This table covers 10 crystals of four elements. The columns give minimum direct gaps, calculated with LDA in FLEUR MaX-R8.1. Before these calculations, the structures had been relaxed with rVV10. The mean atomic mass comes from the formula, not from the calculations.

```
crystal            minimum direct gap (eV)  mean atomic mass (u)
GeSnBi4Te8 (C2/m)                     0.39                   146
GeBi3SbTe7 (P3m1)                     0.30                   143
SnPbTeSe (R3m)                        0.20                   133
GeBi3SbS7 (P3m1)                      0.43                    87
W3MoSe2S6 (P3m1)                      0.95                    83
Mo2TeSeS2 (P3m1)                      1.08                    77
Ge4TeSeS2 (Pm)                        0.73                    70
SrCdPF (P4/nmm)                       1.00                    63
ScGe2SbS5 (P3m1)                      0.84                    52
SrAlSiH (P3m1)                        1.24                    36
```

Where the minimum direct gap is larger, the mean atomic mass is mostly lower. Compare Mo2TeSeS2 and ScGe2SbS5. For Mo2TeSeS2, the minimum direct gap is 1.08 eV, for ScGe2SbS5 it is 0.84 eV. So the minimum direct gap of Mo2TeSeS2 is larger. But the mean atomic mass of Mo2TeSeS2, 77 u, is higher than that of ScGe2SbS5, 52 u.